Calculated values of formation energy, maximum zone-centre phonon frequency without LO shift and volume per atom, crystals that contain palladium

The table lists the formation energy, maximum zone-centre phonon frequency without LO shift and volume per atom of 11 crystals that contain palladium, calculated with PET-MAD-S 1.6 in UPET. The mean atomic mass is not a calculated result but follows directly from the formula.

| crystal | structure | formation energy (eV/atom) | mean atomic mass (u) | max. phonon at Γ, no LO shift (cm⁻¹) | volume per atom (Å³) |
|---|---|---|---|---|---|
| CuAgPdBi | F-43m | 0.12 | 121.70 | 116.2 | 18.0 |
| InAuPd | half-Heusler | -0.16 | 139.40 | 155.5 | 20.8 |
| GaPd2Sb | Pmn2_1 | -0.52 | 101.08 | 199.9 | 17.9 |
| CuPd2Sb | P-6m2 | -0.12 | 99.54 | 214.2 | 18.1 |
| Zn2AlPd | F-43m | -0.34 | 66.04 | 246.1 | 14.2 |
| PdPt2Se3 | Cmc2_1 | -0.19 | 122.25 | 268.5 | 19.7 |
| Ti4PdPt3Ge4 | P-43m | -0.88 | 97.80 | 284.1 | 17.5 |
| La2Pd3IrSi4 | P4mm | -1.01 | 90.16 | 304.3 | 18.2 |
| CdPd2 | P6_3/mmc | -0.23 | 108.42 | 308.2 | 17.1 |
| Cs2CuPdF6 | Fm-3m | -2.18 | 54.98 | 353.3 | 15.4 |
| PdPt3Si2Ge2 | Pm | -0.54 | 111.64 | 354.6 | 15.7 |

As a rule, the maximum zone-centre phonon frequency without LO shift falls as the formation energy rises, although individual crystals deviate. The tendency does not hold for PdPt2Se3 and GaPd2Sb. Although PdPt2Se3 has a higher formation energy (-0.19 eV/atom against -0.52 eV/atom), its maximum zone-centre phonon frequency without LO shift is higher (268.5 cm⁻¹ against 199.9 cm⁻¹). CdPd2 and Ti4PdPt3Ge4 also run against the tendency. The formation energy of CdPd2 is higher, at -0.23 eV/atom compared with -0.88 eV/atom, but its maximum zone-centre phonon frequency without LO shift, 308.2 cm⁻¹, is higher than that of Ti4PdPt3Ge4 (284.1 cm⁻¹).

Calculations of this kind do not show whether all of these crystals can be made. Some of them exist only on paper.